Listed below are the calculated maximum shift of a host atom and maximum gap near the Fermi level of 14 point defects in crystals that contain germanium. The calculations were done with PBEsol in GPAW 26.7.0.

```
crystal,crystal structure,defect,max. shift of a host atom (Å),max. gap near the Fermi level (eV)
SiGe4,Imm2,"Ge interstitial, cell of 31 atoms",2.480,0.2
Si7Ge,Amm2,"H interstitial, cell of 33 atoms",0.454,0.3
SiGe,Pm,"Si-on-Ge antisite (site 3 of 4), cell of 32 atoms",0.041,0.3
Si5GeC6,P3m1,"C vacancy (site 4 of 6), cell of 47 atoms",0.128,0.3
Si3Ge7,R3m,"Si-on-Ge antisite (site 5 of 7), cell of 30 atoms",0.042,0.3
Ge3TeSeS,P3m1,"Te vacancy, cell of 23 atoms",0.544,0.3
GeBi2Te4,–,"Te vacancy (next to 3 Bi), sheet, cell of 27 atoms",0.159,0.3
Si3Ge,R3m,"F interstitial, cell of 29 atoms",0.606,0.4
Ge2SeS,–,"Se vacancy, sheet, cell of 31 atoms",0.613,0.8
ZnGeP2,I-42d,"Zn vacancy, cell of 31 atoms",0.221,1.0
SiGeSn2C4,P-4m2,"Sn-on-Si antisite, cell of 32 atoms",0.198,1.3
GeO2,P4_2/mnm,"H interstitial, cell of 25 atoms",0.257,1.6
Si2GeN4,Cc,"Si vacancy (site 1 of 2), cell of 27 atoms",0.208,2.5
HfGeO4,I4_1/a,"Ge vacancy, cell of 23 atoms",0.183,3.4
```

At the two ends of the range in maximum shift of a host atom are the Ge interstitial in SiGe4, with 2.480 Å, and the Si-on-Ge antisite in SiGe, with 0.041 Å. No clear trend links the maximum gap near the Fermi level to the maximum shift of a host atom in this table.